Crystals of space group P4/mmm that contain gallium: calculated lattice parameter a and density

The following table gives calculated values of lattice parameter a and density for 11 crystals of space group P4/mmm that contain gallium. The calculations were carried out in GPAW at the r2SCAN level. The column giving the mean atomic mass is determined by the formula of each crystal rather than by the calculations.

```
crystal   a (Å)  mean atomic mass (u)  density (g/cm³)
GaH2F      3.42                  22.7              3.3
Ti2AlGa    2.81                  48.1              5.1
Ti3Ga      3.16                  53.3              5.4
TiGa       2.80                  58.8              6.3
CeGa6Pd    4.34                  83.1              7.5
Ga2TeSe    3.48                  86.5              6.3
TaNbGa6    3.79                  86.5              9.2
Lu2Ga8Co   4.14                  87.9              8.6
GaSb       2.97                  95.7              6.3
GaSnTe2    4.33                 110.9              6.4
GaInBi2    3.93                 150.6              9.2
```

A general tendency emerges from the data, in that a larger lattice parameter a is usually found in crystals with a higher density. One pair that departs from this trend is TiGa and GaH2F. Although the density of TiGa is higher (6.3 g/cm³ compared with 3.3 g/cm³), its lattice parameter a of 2.80 Å is smaller than the 3.42 Å found for GaH2F. For TiGa the density is 6.3 g/cm³ and for GaSnTe2 it is 6.4 g/cm³, so the two hardly differ, yet the lattice parameter a amounts to 2.80 Å in the first case and 4.33 Å in the second.